Below are maximum atomic spin moment, formation energy and volume per atom of 18 crystals of space group P-4m2. None of the values is measured. They were computed in VASP 6.6.1 with PBE.

| crystal | max. spin moment of an atom (μB) | formation energy (eV/atom) | volume per atom (Å³) |
|---|---|---|---|
| LuYNi8B8 | 0.0 | −0.45 | 9.8 |
| RbGaCuN2 | 0.4 | 0.28 | 18.0 |
| TiAl2GaSb4 | 0.8 | −0.03 | 30.7 |
| Li2CrCoP2 | 1.7 | −0.64 | 13.9 |
| Ta2MoSiO8 | 1.8 | −2.03 | 10.5 |
| Y4Fe3Bi8 | 2.0 | −0.31 | 26.2 |
| La2FeMoSi2 | 2.1 | −0.42 | 21.3 |
| La2FeMoPb2 | 2.3 | 0.04 | 26.6 |
| La2FeMoGe2 | 2.4 | −0.38 | 22.0 |
| Li2VS2 | 2.4 | −0.95 | 18.6 |
| Li2VSe2 | 2.5 | −0.82 | 21.5 |
| Fe2Co3Cu3 | 2.7 | 0.10 | 11.5 |
| LiNd2AgP4 | 2.9 | −0.88 | 19.0 |
| MnFeCo3Ni3 | 2.9 | −0.02 | 11.2 |
| Fe2Co3Pt3 | 3.0 | −0.13 | 13.1 |
| Fe2Co3Pd3 | 3.1 | 0.00 | 13.0 |
| Na2MnZnP2 | 3.6 | −0.44 | 18.7 |
| Cr2PCl | 3.7 | −0.02 | 21.6 |

Knowing the formation energy of a crystal here says little about its volume per atom. Calculated volumes with PBE are usually slightly large. So the densities are slightly low.